# Table of change in volume per atom, gap between filled and empty levels and maximum atomic spin moment for chromium-doped crystals

The table lists the change in volume per atom, gap between filled and empty levels and maximum atomic spin moment of 12 chromium-doped crystals. All values were calculated with r2SCAN in the unnamed plane-wave code.

| crystal | crystal structure | defect | change in volume (%) | gap between filled and empty levels (eV) | max. spin moment of an atom (μB) |
|---|---|---|---|---|---|
| CaF2 | fluorite | Cr-doped, cell of 24 atoms | −1.14 | 1.6 | 3.44 |
| Cs2SnCl6 | Fm-3m | Cr-doped, cell of 36 atoms | −1.55 | 0.0 | 2.10 |
| MgO | rock salt | Cr-doped, cell of 54 atoms | 0.60 | 1.1 | 3.32 |
| InGaZnO4 | R3m | Cr-doped, cell of 28 atoms | −2.39 | 1.6 | 2.65 |
| MnGa2Se4 | I-4 | Cr-doped, cell of 35 atoms | 0.25 | 0.6 | 4.44 |
| Ca2VO3 | C2/m | Cr-doped, cell of 48 atoms | 0.28 | 1.1 | 3.32 |
| GaP | zinc blende | Cr-doped, cell of 54 atoms | 0.00 | 0.0 | 2.95 |
| HfO2 | P4_2/nmc | Cr-doped, cell of 24 atoms | −2.48 | 2.5 | 1.73 |
| Cu2ZnSnS4 | I-4 | Cr-doped, cell of 32 atoms | 0.39 | 0.0 | 3.51 |
| ZnSnP2 | I-42d | Cr-doped, cell of 32 atoms | −1.87 | 0.5 | 2.36 |
| ZnTe | zinc blende | Cr-doped, cell of 32 atoms | 0.52 | 0.0 | 3.85 |
| SnSiO4 | Cmmm | Cr-doped, cell of 24 atoms | −3.12 | 0.5 | 1.75 |

The maximum atomic spin moment and the change in volume per atom tend to rise together. A larger maximum atomic spin moment mostly goes with a larger change in volume per atom. Compare Cr-doped MnGa2Se4 and Cr-doped MgO. Cr-doped MnGa2Se4 has a larger maximum atomic spin moment, 4.44 μB against 3.32 μB. Yet its change in volume per atom is smaller, 0.25 % against 0.60 %.